This table contains calculated density of states near the Fermi level and distance to the site's neighbours for 12 point defects in crystals that contain silver. Method: PBEsol. Code: VASP.

\begin{tabular}{lrrrr}
\hline
crystal & crystal structure & defect & DOS within 0.4 eV of the Fermi level (states/eV per atom) & mean distance to neighbours (Å) \\
\hline
SrAg2 & Imma & 12.5\% La & 0.457 & 3.5041 \\
In2Ag3Sn & P4/mmm & 8.33\% Li & 0.344 & 3.0334 \\
CuAg5Sn2 & P2\_1/m & 25\% Bi & 0.257 & 3.0082 \\
ScAg & CsCl type & Mg-doped, cell of 32 atoms & 1.046 & 3.0026 \\
Ag3Sb & Pmm2 & 8.33\% Zn & 0.295 & 2.9645 \\
Mg2Cd3Ag3 & P-6m2 & Ga-doped, cell of 24 atoms & 0.277 & 2.9383 \\
Ag3As & P6\_3cm & Se-doped, cell of 24 atoms & 0.261 & 2.9262 \\
TiAg & P4/nmm & 25\% Hf & 0.551 & 2.9064 \\
Li3Ag & P6\_3/mmc & Mg-doped, cell of 24 atoms & 0.338 & 2.8882 \\
CuAg5Ge2 & Pmm2 & 25\% Zn & 0.299 & 2.7903 \\
Cu2AgPt & Pmm2 & 25\% Mn & 0.399 & 2.6852 \\
Li4ZnAg2Ge & R3m & Ga-doped, cell of 32 atoms & 0.267 & 2.6803 \\
\hline
\end{tabular}

Of the crystals listed, SrAg2 with 12.5% La has the largest distance to the site's neighbours (3.5041 Å) and Ga-doped Li4ZnAg2Ge the smallest (2.6803 Å). No clear relation between distance to the site's neighbours and density of states near the Fermi level appears in this table. Although In2Ag3Sn with 8.33% Li and Mg-doped ScAg nearly agree in distance to the site's neighbours, at 3.0334 Å and 3.0026 Å, their values of density of states near the Fermi level are distinct: 0.344 states/eV per atom and 1.046 states/eV per atom.